## Calculated density and mean nearest-neighbour distance of crystals of space group Pm-3m

We calculated the density and mean nearest-neighbour distance of 6 crystals of space group Pm-3m with WC in ABINIT 10.8.3. The results are collected in the table below. Unlike the other columns, the mean atomic mass is fixed by the formula and needs no calculation.

```
crystal  density (g/cm³)  mean nearest-neighbour distance (Å)  mean atomic mass (u)
Ca3BiN             5.007                               2.6239                    69
YC6                4.227                               1.5387                    23
Ca3BiAs            4.138                               2.9526                    81
Ca3BiP             3.895                               2.8993                    72
YB6                3.755                               1.8191                    22
SrB6               3.473                               1.8909                    22
```

Crystals with a larger mean nearest-neighbour distance mostly have a higher mean atomic mass as well. This is a tendency, not a strict rule. The tendency does not hold for SrB6 and YC6. For SrB6, the mean nearest-neighbour distance is 1.8909 Å and the mean atomic mass is 22 u. For YC6, they are 1.5387 Å and 23 u. So SrB6 has the larger mean nearest-neighbour distance but the lower mean atomic mass.